For 14 crystals that contain antimony, the bulk modulus, volume per atom and shear modulus were calculated with PBE, using the unnamed code, and the results are collected in the following table. The mean atomic mass is not a result of the calculations but follows directly from the chemical formula. PBE usually gives volumes slightly larger than measured, and so densities slightly too low. The calculations do not decide whether all the crystals can be made, and some of them have not been made at all.

\begin{tabular}{lrrrr}
\hline
crystal & bulk modulus (GPa) & volume per atom (Å³) & shear modulus (GPa) & mean atomic mass (u) \\
\hline
Bi5Sb3 (R3m) & 31 & 35.2 & 16 & 176.3 \\
Ga4Bi3Sb (I4mm) & 34 & 27.2 & 11 & 128.4 \\
In6BiSb5 (P-4m2) & 36 & 37.1 & 18 & 125.6 \\
Al2Ga2Sb3As (Pm) & 50 & 28.3 & 31 & 79.2 \\
ZnCd2Sb2P4 (P-42m) & 52 & 26.0 & 11 & 73.1 \\
Zn2CdSb2P4 (P-42m) & 53 & 25.1 & 10 & 67.8 \\
Al6Sb3AsP2 (P31m) & 60 & 25.7 & 34 & 55.3 \\
Ga4SbAsP2 (R3m) & 61 & 23.8 & 37 & 67.2 \\
ScSb (rock salt) & 66 & 25.5 & 35 & 83.4 \\
Cd2Sb2O7 (C2/m) & 76 & 16.3 & 23 & 52.8 \\
YNiSb (half-Heusler) & 91 & 21.5 & 56 & 89.8 \\
RuSb2 (Pnnm) & 116 & 21.9 & 78 & 114.9 \\
GaPb2SbO6 (P4/mmm) & 144 & 13.0 & 72 & 70.2 \\
Nb6BiSb (Pm-3) & 165 & 19.0 & 74 & 111.0 \\
\hline
\end{tabular}

- At one end of the range lies In6BiSb5, whose volume per atom of 37.1 Å³ is the largest in the table. At the other end lies GaPb2SbO6, with 13.0 Å³.
- Crystals with a larger volume per atom are generally found to have a lower bulk modulus, although the trend is not followed in every case.
- The trend does not hold for RuSb2 and Cd2Sb2O7: although RuSb2 has the larger volume per atom of the two (21.9 Å³ against 16.3 Å³), its bulk modulus of 116 GPa is higher than the 76 GPa of Cd2Sb2O7.
- A mean volume per atom of 29.6 Å³ is obtained for the 4 crystals that contain bismuth, and one of 22.7 Å³ for the rest.